The table lists 9 crystals of space group P4/mbm with their density and mean nearest-neighbour distance, calculated with r2SCAN in VASP 6.6.1. Unlike the other columns, the mean atomic mass is fixed by the formula.

| crystal | density (g/cm³) | mean atomic mass (u) | mean nearest-neighbour distance (Å) |
|---|---|---|---|
| CsPbI3 | 4.837 | 144.16 | 3.3564 |
| KSrI3 | 3.446 | 101.48 | 3.3483 |
| CsGeI3 | 4.623 | 117.25 | 3.2040 |
| Li2Sn5 | 6.157 | 86.78 | 3.0294 |
| KAsTe2 | 4.572 | 92.30 | 2.9840 |
| La3Si2 | 5.562 | 94.58 | 2.9085 |
| La2Cu2Ag | 7.295 | 102.56 | 2.8070 |
| LaB4 | 5.394 | 36.43 | 1.9775 |
| CrMoO6 | 4.163 | 30.49 | 1.8395 |

The density ranges from 3.446 g/cm³ for KSrI3 to 7.295 g/cm³ for La2Cu2Ag. In this set, the density and the mean nearest-neighbour distance appear unrelated. Mean density: 6.084 g/cm³ for the 3 crystals that contain lanthanum, 4.633 g/cm³ for all others.